**Films with (10-10) faces: surface energy and mean nearest-neighbour distance**

UPET 0.3.1 calculations with PET-OMAD-S gave the surface energy and mean nearest-neighbour distance of the 14 films with (10-10) faces in the table.

| crystal | crystal structure | film | surface energy (J/m²) | mean nearest-neighbour distance (Å) |
|---|---|---|---|---|
| NbN(10-10) | NiAs type | 5.2 Å | 1.853 | 2.1109 |
| ZrAl2(10-10) | P6_3/mmc | 9.1 Å | 1.750 | 2.7315 |
| YMgGa(10-10) | P-62m | 18.5 Å | 1.275 | 2.8469 |
| ZnS(10-10) | wurtzite | 6.7 Å | 0.449 | 2.2432 |
| CuAuSb2(10-10) | P-3m1 | 14.9 Å | 0.537 | 2.6534 |
| MgO(10-10) | P6_3/mmc | 18.1 Å | 1.162 | 2.0035 |
| BP(10-10) | wurtzite | 16.5 Å | 1.744 | 1.9238 |
| Pd2Ge(10-10) | P-62m | 11.6 Å | 1.478 | 2.4920 |
| ScRuGe(10-10) | P-62m | 17.8 Å | 2.097 | 2.5646 |
| HfGaRh(10-10) | P-62m | 18.8 Å | 1.991 | 2.6166 |
| AuPd(10-10) | R-3m | 4.1 Å | 1.499 | 2.6946 |
| CuRhO2(10-10) | R-3m | 4.4 Å | 1.098 | 1.8270 |
| AlSb(10-10) | wurtzite | 11.3 Å | 0.535 | 2.6335 |
| KTlCl2(10-10) | P-3m1 | 15.0 Å | 0.146 | 3.0349 |

The highest surface energy belongs to ScRuGe(10-10), at 2.097 J/m², and the lowest surface energy to KTlCl2(10-10), at 0.146 J/m². No pattern connecting mean nearest-neighbour distance and surface energy emerges from this table. With almost equal mean nearest-neighbour distances, 2.6534 Å for CuAuSb2(10-10) and 2.6946 Å for AuPd(10-10), the two crystals still differ clearly in surface energy: 0.537 J/m² against 1.499 J/m².